# Point defects in crystals that contain chlorine compared by maximum atomic spin moment and gap between filled and empty levels

Calculations with PBE in SIESTA supplied the maximum atomic spin moment and gap between filled and empty levels shown for the 15 point defects in crystals that contain chlorine in this table. The geometries are taken from an earlier relaxation carried out with PBEsol.

```
crystal      crystal structure                                                            defect  max. spin moment of an atom (μB)  gap between filled and empty levels (eV)
Cs2NaCl3                 P-3m1                                      Na vacancy, cell of 23 atoms                               0.1                                      0.00
BaPCl                       Cc                    12.5% S, −3% biaxial strain in the (001) plane                               0.3                                      0.18
Ag5PS4Cl2                 Amm2                                        Br-doped, cell of 36 atoms                               0.3                                      0.20
Ba2CuClO2                 R-3m                                        Cd-doped, cell of 24 atoms                               0.3                                      0.12
BaClF                   P4/nmm                                      Ba vacancy, cell of 23 atoms                               0.3                                      0.00
PbClF                     Pmmn  O-doped, −2% biaxial strain in the (100) plane, cell of 24 atoms                               0.4                                      0.00
CsCl                 CsCl type                                 Cl interstitial, cell of 33 atoms                               0.4                                      0.67
LiCl                 rock salt                                        Pb-doped, cell of 32 atoms                               0.5                                      0.00
K2PtCl6                  Fm-3m                                      Pt vacancy, cell of 35 atoms                               0.6                                      0.00
Ba2BrClF2                 P4mm                                  H interstitial, cell of 25 atoms                               0.7                                      1.71
KZn2BCl2O3                 R32                                         S-doped, cell of 36 atoms                               0.8                                      0.00
CaCl2                     Pnnm                                                           6.25% S                               0.9                                      0.90
LiAgCl2                   R-3m                                        Co-doped, cell of 28 atoms                               1.9                                      0.05
CrH12IN4Cl2               C2/m                                        Br-doped, cell of 40 atoms                               2.8                                      2.24
Na2MnCl4                  Pbam                        Cl vacancy (4-fold site), cell of 27 atoms                               4.6                                      0.00
```

Within this table there is no discernible connection between the maximum atomic spin moment and the gap between filled and empty levels.